Here are calculated values for 9 crystals of space group C2/m that contain oxygen, covering band gaps, obtained with SCAN using VASP 6.6.1. Before these calculations, all structures had been relaxed with PBEsol. Unlike the other columns, the mean atomic mass is simply worked out from the formula.

| crystal | mean atomic mass (u) | band gap (eV) |
|---|---|---|
| Mg4ZnO5 | 24.26 | 4.24 |
| Li4HgGeO4 | 36.50 | 0.00 |
| FeNiO2 | 36.63 | 0.00 |
| ZnGeO3 | 37.20 | 2.04 |
| HfTi3O8 | 37.51 | 2.37 |
| V2Cd2O7 | 39.88 | 2.72 |
| VW3O8 | 60.87 | 0.00 |
| TiFeBi2O6 | 61.77 | 0.00 |
| LaAgW2O8 | 61.87 | 3.02 |

In this table the band gap and the mean atomic mass show no clear relation to each other.